### Computed density and volume per atom for crystals with the fluorite structure

Below are 9 crystals with the fluorite structure with their density and volume per atom. The values come from calculations with PBE, run in VASP. The mean atomic mass was not calculated with the other values. It is taken from the formula.

| crystal | density (g/cm³) | mean atomic mass (u) | volume per atom (Å³) |
|---|---|---|---|
| SnTe2 | 6.0 | 125 | 34.2 |
| EuSe2 | 6.0 | 103 | 28.6 |
| BaTa2 | 10.6 | 166 | 26.0 |
| VCd2 | 6.3 | 92 | 24.3 |
| PtSe2 | 9.4 | 118 | 20.7 |
| ZnPt2 | 15.0 | 152 | 16.8 |
| AlRh2 | 8.2 | 78 | 15.8 |
| CaF2 | 3.1 | 26 | 14.0 |
| CrO2 | 5.3 | 28 | 8.7 |

- Crystals with a higher mean atomic mass mostly have a larger volume per atom too.
- Compare ZnPt2 and EuSe2. The mean atomic mass is higher for ZnPt2 (152 u) than for EuSe2 (103 u). The volume per atom is smaller for ZnPt2 (16.8 Å³) than for EuSe2 (28.6 Å³).
- The volume per atom is largest for SnTe2 (34.2 Å³) and smallest for CrO2 (8.7 Å³).